Calculations with PET-OMAD-S in UPET provide the longitudinal speed of sound, density and elastic constant C11 of the 10 crystals that contain gallium gathered in the table below.

```
crystal            longitudinal speed of sound (km/s)  density (g/cm³)  C11 (GPa)
YAlGaN3 (P3m1)                                    7.1             5.92     355.76
YScGaN3 (P3m1)                                    6.9             5.87     333.77
Ga2In5N7 (R3m)                                    5.7             6.71     225.55
LiHfGa (P-6m2)                                    4.2             8.59     155.54
AlGa2P3 (I-4m2)                                   6.2             3.55     147.67
GaAlSb2 (R-3m)                                    3.7             6.10      85.34
Li2Ga5 (P4/mbm)                                   3.7             5.35      80.70
GaInAsN (R3m)                                     4.0             6.07      78.82
Ga3InSb3As (P3m1)                                 3.8             5.57      77.90
GaIn4Sb5 (I-4m2)                                  3.5             5.66      71.58
```

Of the crystals listed, YAlGaN3 has the highest elastic constant C11, 355.76 GPa, and GaIn4Sb5 the lowest, at 71.58 GPa. Comparing the longitudinal speed of sound with the elastic constant C11, one finds that the two mostly rise together, a higher longitudinal speed of sound going with a higher elastic constant C11 in most of the table.

Compare GaInAsN and GaAlSb2. Although the longitudinal speed of sound of GaInAsN is higher (4.0 km/s against 3.7 km/s), its elastic constant C11 (78.82 GPa) is lower than the 85.34 GPa of GaAlSb2. Averaged over the 4 crystals that contain nitrogen, the elastic constant C11 comes to 248.47 GPa, compared with 103.12 GPa for the remainder.